### Table of volume per atom, minimum direct gap and density for crystals of four elements

The following 18 crystals of four elements are shown with volume per atom, minimum direct gap and density. The calculations used PBEsol and were run in VASP. Unlike the other values, the mean atomic mass follows directly from the formula.

```
crystal      structure  volume per atom (Å³)  mean atomic mass (u)  minimum direct gap (eV)  density (g/cm³)
Mg2Hg2TeSe3         Pm                 28.99                 101.8                    0.158             5.83
TaSbN2O           Fmmm                 12.86                  69.3                    0.321             8.95
TaVIr2O8          Cmm2                 10.68                  62.0                    0.400             9.64
CdPb4SeS4           Cm                 24.98                 114.8                    0.749             7.63
MoSnPbO6          P312                 14.31                  57.5                    0.751             6.68
ScGa2In3P6          Cm                 23.57                  59.6                    0.947             4.20
AlInCdO4           R3m                 12.28                  45.5                    1.086             6.15
BaSrAsI            R3m                 37.64                 106.7                    1.256             4.71
Ca2PH3O6         P-62m                 10.24                  17.5                    1.289             2.84
HfPbSO2         P4/mmm                 17.04                  89.9                    1.375             8.76
ScNbPb2O6       P4/mmm                 13.29                  64.8                    1.376             8.10
ScGa2InN4          R3m                 10.67                  44.4                    1.683             6.91
KNa2SbS4         I-42m                 24.31                  41.9                    1.928             2.86
MgTaVO6             Cm                 11.63                  39.1                    2.416             5.59
CsRbPb2Br6      Pmn2_1                 35.68                 111.2                    2.816             5.18
LaLu3Y2O9           Cm                 13.55                  65.7                    3.800             8.05
Mg4SiGeO8         P3m1                 10.73                  23.3                    3.908             3.60
NaLiB2Cl8         Amm2                 23.12                  27.9                    5.661             2.01
```

- Crystals with a larger volume per atom mostly have a higher mean atomic mass too.
- KNa2SbS4 and TaSbN2O go against this. The volume per atom of KNa2SbS4 is larger, 24.31 Å³ against 12.86 Å³. Yet its mean atomic mass is lower, 41.9 u against 69.3 u.
- Of these crystals, 10 contain oxygen. Their mean volume per atom is 12.66 Å³, against 26.12 Å³ for the others.
- Of these crystals, BaSrAsI has the largest volume per atom, at 37.64 Å³. Ca2PH3O6 has the smallest volume per atom, at 10.24 Å³.